### Volume per atom and density of crystals that contain zinc

Here we look at 18 crystals that contain zinc. Their volume per atom and density were calculated with SevenNet-0 in SevenNet and are given in the table. Unlike the other columns, the mean atomic mass is not calculated here but taken from the formula.

```
crystal      structure  volume per atom (Å³)  mean atomic mass (u)  density (g/cm³)
MgZnHgTe3           Pm                  33.6                112.18             5.55
ZnCd2Te2Se        Imm2                  31.8                104.06             5.44
Zn2Ge2Pb        I4/mmm                  21.0                 96.64             7.66
Zn3SbAs          Pm-3m                  23.0                 78.56             5.68
ZnCd2HgS4           Cm                  24.9                 77.38             5.16
ZnNi         CsCl type                  12.0                 62.04             8.57
ZnSiAs2          I-42d                  22.5                 60.83             4.50
ZnCdO2             R3m                  14.6                 52.45             5.96
Zn2CdO3         Cmc2_1                  13.8                 48.53             5.85
Zn3CdO4             Pm                  13.5                 46.57             5.75
SrZnO2            Cmcm                  14.3                 46.25             5.36
Zn4SnO5            R3m                  13.5                 46.02             5.65
ZnCr2S4         spinel                  18.1                 42.52             3.91
MgZn2CdO4           Cm                  13.4                 41.43             5.12
MgSc4ZnN4F4      F-43m                  13.5                 28.68             3.53
K2ZnS2O6          R-3m                  14.2                 27.61             3.22
Mg7ZnO8           P2/m                   9.7                 22.72             3.89
ZnBe3SO3            Pm                  10.1                 21.56             3.53
```

MgZnHgTe3 has the largest volume per atom here, 33.6 Å³, while Mg7ZnO8 has the smallest volume per atom, 9.7 Å³. Crystals with a larger volume per atom mostly have a higher mean atomic mass as well. The tendency does not hold everywhere. Compare ZnCr2S4 and ZnNi: the volume per atom is 18.1 Å³ for ZnCr2S4 and 12.0 Å³ for ZnNi, while the mean atomic mass is 42.52 u for ZnCr2S4 and 62.04 u for ZnNi, so the mean atomic mass of ZnCr2S4 is lower. If we split the table, the 9 crystals that contain oxygen come to a mean volume per atom of 13.0 Å³, compared with 22.3 Å³ for the others.